**Crystals of space group R3c that contain oxygen: minimum direct gap and effective electron mass**

Here are 6 crystals of space group R3c that contain oxygen. The columns show minimum direct gap and effective electron mass. These are calculated values. The method is r2SCAN, and the program is VASP. A separate method was used for the structures. They were relaxed with PBEsol first. The mean atomic mass comes straight from the chemical formula. It is not part of the calculations.

| crystal | minimum direct gap (eV) | electron mass (mₑ) | mean atomic mass (u) |
|---|---|---|---|
| ScBiO3 | 3.6 | 0.707 | 60.39 |
| ScInO3 | 3.5 | 0.403 | 41.55 |
| AlBiO3 | 3.4 | 0.409 | 56.79 |
| AlInO3 | 3.1 | 0.313 | 37.96 |
| GaInO3 | 2.5 | 0.210 | 46.51 |
| BiFeO3 | 1.9 | 3.415 | 62.56 |

A higher mean atomic mass mostly goes with a larger effective electron mass. The link is not strict. An exception is GaInO3 compared with ScInO3. Its mean atomic mass is higher: 46.51 u versus 41.55 u. Its effective electron mass is smaller: 0.210 mₑ versus 0.403 mₑ. The top value of the effective electron mass belongs to BiFeO3: 3.415 mₑ. The bottom value belongs to GaInO3: 0.210 mₑ. 3 of the crystals contain indium. Their mean effective electron mass is 0.309 mₑ. For the others it is 1.510 mₑ.